We calculated the mean nearest-neighbour distance and density of 9 crystals that contain tellurium with RPBE. The calculations used VASP. The table gives the results.

```
crystal            mean nearest-neighbour distance (Å)  density (g/cm³)
BaPbTeSe (R3m)                                   3.303             5.98
Cu2Te (Imm2)                                     2.537             6.16
WMo2TeO12 (P4)                                   1.867             5.15
PdTe2 (CdI2 type)                                2.751             7.62
GaInTe2 (P4/mmm)                                 3.085             6.12
Mg4TeSe3 (R3m)                                   2.643             3.24
CaTe (rock salt)                                 3.245             4.08
Cu2Te (I4_1/amd)                                 2.546             6.41
HfWTe8 (P422)                                    2.887             7.21
```

We find no clear link between density and mean nearest-neighbour distance in these crystals.

RPBE tends to overestimate volumes slightly. This makes the densities slightly too low.